### Defect formation energy, maximum shift of a host atom and outward shift of the neighbours of point defects in crystals that contain sulfur

Here we list defect formation energy, maximum shift of a host atom and outward shift of the neighbours for 10 point defects in crystals that contain sulfur. The calculations used MACE-MPA-0 and were run in MACE 0.3.16.

```json
[
  {"crystal": "Cd2Pb3Te2S3", "crystal structure": "Cm", "defect": "Pb-on-Te antisite (site 1 of 2), cell of 30 atoms", "defect formation energy (eV)": 1.42, "max. shift of a host atom (Å)": 0.09, "mean outward shift of neighbours (Å)": 0.058},
  {"crystal": "Cd8Te6SeS", "crystal structure": "Pmm2", "defect": "Cd vacancy (next to 1 Se and 3 Te), cell of 31 atoms", "defect formation energy (eV)": 1.51, "max. shift of a host atom (Å)": 0.25, "mean outward shift of neighbours (Å)": -0.198},
  {"crystal": "NaS", "crystal structure": "P-62m", "defect": "Na vacancy (site 2 of 2), cell of 35 atoms", "defect formation energy (eV)": 0.33, "max. shift of a host atom (Å)": 0.17, "mean outward shift of neighbours (Å)": 0.110},
  {"crystal": "Cd2SeS", "crystal structure": "P3m1", "defect": "Cd vacancy (next to 4 S), cell of 31 atoms", "defect formation energy (eV)": 2.59, "max. shift of a host atom (Å)": 0.18, "mean outward shift of neighbours (Å)": -0.087},
  {"crystal": "Zn5Cd3Se4S4", "crystal structure": "Cm", "defect": "Zn-on-Cd antisite (site 1 of 3), cell of 32 atoms", "defect formation energy (eV)": -0.25, "max. shift of a host atom (Å)": 0.16, "mean outward shift of neighbours (Å)": -0.142},
  {"crystal": "Sn4Te3SeS4", "crystal structure": "Cm", "defect": "Se-on-Sn antisite (next to 4 S, 1 Se and 1 Te), cell of 24 atoms", "defect formation energy (eV)": 1.91, "max. shift of a host atom (Å)": 0.11, "mean outward shift of neighbours (Å)": -0.044},
  {"crystal": "Zn2SeS", "crystal structure": "R3m", "defect": "Zn vacancy (next to 1 S and 3 Se), cell of 27 atoms", "defect formation energy (eV)": 2.87, "max. shift of a host atom (Å)": 0.21, "mean outward shift of neighbours (Å)": -0.156},
  {"crystal": "HfSeS", "crystal structure": "–", "defect": "Hf vacancy (next to 1 S and 5 Se), sheet, cell of 26 atoms", "defect formation energy (eV)": 6.18, "max. shift of a host atom (Å)": 1.97, "mean outward shift of neighbours (Å)": -0.278},
  {"crystal": "CdHgSeS", "crystal structure": "Pmm2", "defect": "Se-on-Hg antisite, cell of 32 atoms", "defect formation energy (eV)": 1.49, "max. shift of a host atom (Å)": 0.28, "mean outward shift of neighbours (Å)": 0.011},
  {"crystal": "Hf2Te3S3", "crystal structure": "–", "defect": "Hf vacancy (7-fold site), sheet, cell of 31 atoms", "defect formation energy (eV)": 4.29, "max. shift of a host atom (Å)": 0.91, "mean outward shift of neighbours (Å)": -0.230}
]
```

As a rule of thumb, a larger outward shift of the neighbours comes with a lower defect formation energy in this table. Some crystals do not follow it. The trend does not hold for the Se-on-Hg antisite in CdHgSeS and the Zn-on-Cd antisite in Zn5Cd3Se4S4. Outward shift of the neighbours: 0.011 Å for the Se-on-Hg antisite in CdHgSeS, −0.142 Å for the Zn-on-Cd antisite in Zn5Cd3Se4S4. Defect formation energy: 1.49 eV for the Se-on-Hg antisite in CdHgSeS, −0.25 eV for the Zn-on-Cd antisite in Zn5Cd3Se4S4. So the Se-on-Hg antisite in CdHgSeS has the larger outward shift of the neighbours, but its defect formation energy is higher. Only neutral defects are included. The energies assume exchange of atoms with the pure elements.